**Point defects in crystals that contain tellurium: maximum gap near the Fermi level, change in volume per atom and distance to the site's neighbours**

This section collects maximum gap near the Fermi level, change in volume per atom and distance to the site's neighbours for 11 point defects in crystals that contain tellurium. All values are my own PBEsol results from VASP.

```
crystal,crystal structure,defect,max. gap near the Fermi level (eV),change in volume (%),mean distance to neighbours (Å)
MgTe,I4/mmm,"6.25% Sb, +1.5% biaxial strain in the (001) plane",0.5,0.565,3.0193
MgCd4Te5,I-4m2,20% Sb,0.5,-0.848,2.8078
MgZnCd2Te4,I-4,12.5% Bi,0.6,0.689,2.7991
Zn2CdHgTe4,I-4,"Ga-doped, cell of 32 atoms",0.4,-0.051,2.7746
CdTe,zinc blende,12.5% Nb,0.6,-0.033,2.7338
MgZnTe2,P-4m2,12.5% Sb,1.0,-0.122,2.6892
ZnTe,I-4m2,"25% Li, +1.5% biaxial strain in the (001) plane",1.5,-0.358,2.6739
BeTe,wurtzite,25% Bi,0.2,1.380,2.5478
CaTe2,Pa-3,"P-doped, cell of 24 atoms",1.3,-1.757,2.4418
Zn5TeS4,R3m,"P-doped, cell of 30 atoms",0.8,-0.095,2.2815
Cd3TeO6,P2_1/c,8.33% N,0.4,0.776,2.0127
```

The change in volume per atom ranges from -1.757 % for P-doped CaTe2 to 1.380 % for BeTe with 25% Bi. On the whole, the maximum gap near the Fermi level falls as the change in volume per atom rises, though not for every pair. The tendency does not hold for MgZnCd2Te4 with 12.5% Bi and Ga-doped Zn2CdHgTe4. Although MgZnCd2Te4 with 12.5% Bi has the larger change in volume per atom, 0.689 % compared with -0.051 %, its maximum gap near the Fermi level of 0.6 eV is larger than the 0.4 eV of Ga-doped Zn2CdHgTe4.